Calculations with PBE+D3(BJ) in GPAW were carried out for 9 sulfur vacancies in crystals that contain sulfur, and the resulting maximum shift of a host atom and defect formation energy are collected below.

```
crystal     crystal structure                                      defect  max. shift of a host atom (Å)  defect formation energy (eV)
Hf4TiS10                 C2/m   S vacancy (site 2 of 5), cell of 29 atoms                          0.347                         3.691
WMoS4                   P-3m1   S vacancy (site 3 of 4), cell of 47 atoms                          0.041                         3.337
WMo3S8                   Pmm2   S vacancy (site 2 of 4), cell of 23 atoms                          0.040                         3.382
NbSeS                   P-6m2                 S vacancy, cell of 23 atoms                          0.441                         2.844
Hf3Se5S                  P3m1                 S vacancy, cell of 35 atoms                          0.069                         4.386
TaMoSe2S2                P3m1  S vacancy (next to 3 Ta), cell of 23 atoms                          0.106                         3.408
NbW3S8                  P-6m2   S vacancy (site 2 of 4), cell of 35 atoms                          0.028                         3.600
ReMo3S8                  Pmm2   S vacancy (site 3 of 4), cell of 23 atoms                          0.042                         3.238
ZrHf3Se3S5                 Pm   S vacancy (site 4 of 5), cell of 23 atoms                          0.082                         4.308
```

A clear connection between the defect formation energy and the maximum shift of a host atom is not apparent in these data. For the S vacancy in NbSeS, a maximum shift of a host atom of 0.441 Å is obtained, the largest in the table. The smallest, 0.028 Å, is obtained for the S vacancy in NbW3S8. If the table is divided, the 3 crystals that contain tungsten give a mean maximum shift of a host atom of 0.036 Å, and the others give 0.181 Å.

The defects are neutral, and their energies are given for atoms exchanged with the pure elements.